We calculated the band gaps of 9 crystals of space group Cm that contain oxygen. The method was LDA, and the program was CP2K. The atomic positions and cell shapes were taken from a prior PBEsol relaxation. The mean atomic mass is given for reference. It is obtained from the formula, not from the calculations.

```
crystal,band gap (eV),mean atomic mass (u)
LaBi3O8,0.7,74
LaSb3O8,1.3,53
PbH2O2,2.2,48
Zn3SnO4,0.8,47
LaAs3O8,1.7,41
In2SiGeO7,2.3,40
Y2VGaO7,2.9,37
AlGa3O6,2.6,33
LaP3O8,4.3,30
```

The band gap of LaP3O8 is the largest in this set, at 4.3 eV. At the other end, LaBi3O8 has a band gap of 0.7 eV. There is an inverse tendency between band gap and mean atomic mass. Crystals with a larger band gap mostly show a lower mean atomic mass. An example against the trend is LaSb3O8. Its band gap of 1.3 eV exceeds the 0.8 eV of Zn3SnO4. Its mean atomic mass of 53 u is nonetheless higher than that of Zn3SnO4, which is 47 u. For LaP3O8 4.3 eV, LaAs3O8 1.7 eV, LaSb3O8 1.3 eV, LaBi3O8 0.7 eV, the band gap decreases monotonically. The only change along the series is one element descending its group.